## Computed distance to the site's neighbours, change in volume per atom and maximum gap near the Fermi level for a set of point defects in crystals that contain oxygen

This section turns to 11 point defects in crystals that contain oxygen, whose distance to the site's neighbours, change in volume per atom and maximum gap near the Fermi level were computed with HSE06 as implemented in the unnamed plane-wave code and are listed in the table that follows.

| crystal | crystal structure | defect | mean distance to neighbours (Å) | change in volume (%) | max. gap near the Fermi level (eV) |
|---|---|---|---|---|---|
| ZnGeO3 | R3c | Se-doped, cell of 40 atoms | 2.2730 | 5.23 | 2.269 |
| In2Ge2O7 | C2/m | 10% Si | 1.6333 | -0.91 | 3.967 |
| YAlO3 | Pnma | 4.17% P | 2.2153 | 4.47 | 3.402 |
| Nb2O5 | C2/c | 8.33% V | 1.9262 | -1.06 | 3.776 |
| Bi2SeO2 | I4/mmm | Pd-doped, cell of 25 atoms | 2.5110 | 4.54 | 1.657 |
| MgO | rock salt | 12.5% Nb | 2.2172 | 5.03 | 3.993 |
| SnO2 | rutile | 12.5% Pd | 2.0007 | -1.65 | 2.807 |
| BiVO4 | I4_1/a | As-doped, cell of 24 atoms | 2.5536 | 3.51 | 3.577 |
| BaWO4 | I4_1/a | 3.12% Se | 2.3072 | 3.34 | 4.326 |
| Sc2O3 | C2/m | Sn-doped, cell of 30 atoms | 2.1481 | 1.51 | 4.588 |
| SrTiO3 | I4/mcm | Se-doped, cell of 40 atoms | 2.3410 | 5.88 | 2.856 |

On the whole, crystals with a larger distance to the site's neighbours also tend to have a larger change in volume per atom, although the tendency is not without exceptions. An exception can be seen in As-doped BiVO4 compared with Se-doped ZnGeO3, since As-doped BiVO4 has a larger distance to the site's neighbours (2.5536 Å as opposed to 2.2730 Å) but a smaller change in volume per atom (3.51 % as opposed to 5.23 %). The largest change in volume per atom in the table is found for Se-doped SrTiO3, namely 5.88 %, and the smallest for SnO2 with 12.5% Pd, namely -1.65 %.